**Films with (010) faces that contain silicon: calculated mean nearest-neighbour distance, work function and density of states near the Fermi level**

Below are calculated values of the mean nearest-neighbour distance, work function and density of states near the Fermi level for 7 films with (010) faces that contain silicon, obtained with PW91 in SIESTA 5.4.2.

```json
[
  {"crystal": "Ti2TaSi2Ge(010)", "crystal structure": "–", "film": "8 Å, Ta at the surface", "mean nearest-neighbour distance (Å)": 2.52, "work function (eV)": 3.195, "DOS within 0.2 eV of the Fermi level (states/eV per atom)": 0.73},
  {"crystal": "Ti2Si2GeSn(010)", "crystal structure": "–", "film": "8 Å, Sn at the surface", "mean nearest-neighbour distance (Å)": 2.56, "work function (eV)": 4.234, "DOS within 0.2 eV of the Fermi level (states/eV per atom)": 0.64},
  {"crystal": "TiPdSi2(010)", "crystal structure": "Pmn2_1", "film": "11.8 Å", "mean nearest-neighbour distance (Å)": 2.52, "work function (eV)": 4.593, "DOS within 0.2 eV of the Fermi level (states/eV per atom)": 0.63},
  {"crystal": "TiSiGe(010)", "crystal structure": "–", "film": "8 Å, Ge at the surface", "mean nearest-neighbour distance (Å)": 2.53, "work function (eV)": 4.349, "DOS within 0.2 eV of the Fermi level (states/eV per atom)": 0.58},
  {"crystal": "Ti2Si2GeC(010)", "crystal structure": "–", "film": "8 Å, C at the surface", "mean nearest-neighbour distance (Å)": 2.35, "work function (eV)": 3.883, "DOS within 0.2 eV of the Fermi level (states/eV per atom)": 0.49},
  {"crystal": "PtIrSi2(010)", "crystal structure": "P2_1/m", "film": "7.1 Å", "mean nearest-neighbour distance (Å)": 2.38, "work function (eV)": 4.731, "DOS within 0.2 eV of the Fermi level (states/eV per atom)": 0.46},
  {"crystal": "CoAuSi2(010)", "crystal structure": "Pmn2_1", "film": "16.4 Å", "mean nearest-neighbour distance (Å)": 2.36, "work function (eV)": 4.648, "DOS within 0.2 eV of the Fermi level (states/eV per atom)": 0.39}
]
```

The work function is largest for PtIrSi2(010) (4.731 eV) and smallest for Ti2TaSi2Ge(010) (3.195 eV). As a rule, though not in every case, the crystals with a higher density of states near the Fermi level are those with a smaller work function. TiPdSi2(010) and Ti2Si2GeC(010) run against this tendency. Although the density of states near the Fermi level of TiPdSi2(010) is higher, 0.63 states/eV per atom as against 0.49 states/eV per atom, its work function (4.593 eV) is larger than that of Ti2Si2GeC(010) (3.883 eV).